The following values are calculated, not measured: maximum gap near the Fermi level and maximum atomic spin moment for 9 point defects in crystals that contain nickel, obtained with PBEsol in Quantum ESPRESSO 7.5.

```
crystal    crystal structure                                             defect  max. gap near the Fermi level (eV)  max. spin moment of an atom (μB)
MnNi3F8                 P2/m  Mn-on-Ni antisite (site 1 of 2), cell of 24 atoms                                0.66                              3.96
NiPtF6                   R-3                       Pt vacancy, cell of 31 atoms                                0.21                              1.53
NiO2                       –                Ni vacancy, sheet, cell of 35 atoms                                0.65                              0.45
NiCO3                   R-3c                       Ni vacancy, cell of 39 atoms                                0.73                              1.54
MnNiF4                  Cmmm                       Mn vacancy, cell of 23 atoms                                0.29                              3.70
NiWO4                   P2/c                         Fe-doped, cell of 24 atoms                                0.25                              3.52
Sr2NiWO6                I4/m                         Cu-doped, cell of 40 atoms                                0.21                              1.58
Sr2NiMoO6               I4/m                         In-doped, cell of 40 atoms                                0.42                              1.45
Ni3TeO6                   R3         Ni vacancy (site 2 of 3), cell of 39 atoms                                0.25                              1.47
```

Of the crystals listed, the Mn-on-Ni antisite in MnNi3F8 has the largest maximum atomic spin moment, at 3.96 μB, while the Ni vacancy in NiO2 has the smallest, at 0.45 μB. Within this table, knowing the maximum gap near the Fermi level of a crystal tells one little about its maximum atomic spin moment. Although the maximum gap near the Fermi level is almost identical for the Mn-on-Ni antisite in MnNi3F8 (0.66 eV) and the Ni vacancy in NiO2 (0.65 eV), the maximum atomic spin moment differs markedly: 3.96 μB against 0.45 μB. Of the crystals listed, 6 contain oxygen. Their mean maximum atomic spin moment is 1.67 μB, while the others have a mean of 3.06 μB.